Calculations with MACE-MPA-0 in MACE gave the volume per atom and density of 19 crystals of space group C2. These values are collected in the table. The mean atomic mass is not a calculated result. It follows from the formula.

| crystal | volume per atom (Å³) | mean atomic mass (u) | density (g/cm³) |
|---|---|---|---|
| Ta3NbP4 | 15.5 | 95.0 | 10.18 |
| Hf2Si3Ge | 16.5 | 85.6 | 8.61 |
| HfNbSi2Ge2 | 16.2 | 78.8 | 8.10 |
| ZrPtSi2Ge2 | 16.7 | 81.3 | 8.09 |
| CaZrTa2O8 | 12.1 | 51.8 | 7.09 |
| La2TaNbO8 | 14.2 | 56.6 | 6.62 |
| Ga5Sb2AsN2 | 20.0 | 69.5 | 5.76 |
| Ti2NiSi2Ge | 14.2 | 47.2 | 5.52 |
| GaIn3Te2Se2 | 31.9 | 103.4 | 5.38 |
| AlGa3InAs5 | 24.8 | 72.6 | 4.86 |
| LaYGe2O7 | 15.2 | 44.1 | 4.83 |
| Al8Cu3Rh | 15.1 | 42.5 | 4.68 |
| Al2Ga4SbAs4P | 24.0 | 65.4 | 4.54 |
| MgCu2GeSe2S2 | 21.5 | 55.8 | 4.31 |
| AlCuAs2P2 | 19.4 | 50.4 | 4.30 |
| K6TaNbO16 | 16.4 | 31.9 | 3.23 |
| Nb2S5 | 27.0 | 49.4 | 3.04 |
| Si2TeS3 | 26.6 | 46.7 | 2.91 |
| Si3SeO8 | 15.1 | 24.3 | 2.67 |

The density ranges from 2.67 g/cm³ for Si3SeO8 to 10.18 g/cm³ for Ta3NbP4. In most pairs of crystals, the one with the higher density also has the higher mean atomic mass.

CaZrTa2O8 and AlGa3InAs5 break the tendency. With 7.09 g/cm³, the density of CaZrTa2O8 is higher than the 4.86 g/cm³ of AlGa3InAs5. Its mean atomic mass, 51.8 u, is lower than the 72.6 u of AlGa3InAs5. Density is mean atomic mass divided by volume per atom. AlGa3InAs5 has the higher mean atomic mass. Its volume per atom is also larger, 24.8 Å³ against 12.1 Å³ for CaZrTa2O8. The volume difference is large enough to make AlGa3InAs5 the less dense crystal. The crystals that contain sulfur number 3. They have a mean density of 3.42 g/cm³. For the rest it is 5.90 g/cm³.